For 9 crystals of space group Cm that contain nitrogen, the maximum zone-centre phonon frequency without LO shift, density and formation energy were determined by calculation. The method was PET-MAD-S 1.6 and the code was UPET 0.3.1. The synthesisability of all these crystals cannot be assessed from such calculations, and certain of them are known only as hypothetical structures.

```
crystal      max. phonon at Γ, no LO shift (cm⁻¹)  density (g/cm³)  formation energy (eV/atom)
Y2In3BN6                                   1379.5            5.858                      -0.572
Al4GaBN6                                    903.2            3.847                      -1.260
AlB3As2N2                                   905.3            4.499                      -0.216
Ga4B2As3N3                                 1672.2            5.269                      -0.002
Ga4B2Sb3N3                                 1622.3            5.766                       0.055
ScIn5N6                                     600.0            6.314                      -0.414
In4SbP2N                                    494.4            5.554                      -0.150
ZnGe2SnN4                                   839.3            5.960                       0.055
Al2Ga4Sb3N3                                 827.7            5.595                      -0.217
```

No clear relationship between the formation energy and the maximum zone-centre phonon frequency without LO shift emerges from this table. The 3 crystals that contain aluminium have a mean formation energy of -0.564 eV/atom, compared with -0.171 eV/atom for the remainder.